**Computed band gap and effective electron mass for a set of crystals that contain selenium**

Calculations with RPBE in VASP supply the band gap and effective electron mass of the 6 crystals that contain selenium gathered in the following table. All structures had first been relaxed with r2SCAN. Only the mean atomic mass was not calculated, since it follows directly from the formula.

| crystal | structure | band gap (eV) | electron mass (mₑ) | mean atomic mass (u) |
|---|---|---|---|---|
| Zn2CdHg3Se3S3 | P31m | 0.303 | 0.042 | 98.2 |
| Zn2CdSn3Se3S3 | P31m | 0.702 | 0.432 | 77.7 |
| Cs3KNa4Se4 | P-43m | 1.756 | 0.320 | 70.5 |
| Ca3Zn2CdSe3S3 | P31m | 1.718 | 0.172 | 58.0 |
| CsK3Na4Se4 | P-43m | 2.032 | 0.304 | 54.8 |
| Mg3Zn2CdSe3S3 | P31m | 1.977 | 0.168 | 54.1 |

In this table the effective electron mass and the band gap show no clear relation. Band gaps from RPBE usually come out smaller than measured values.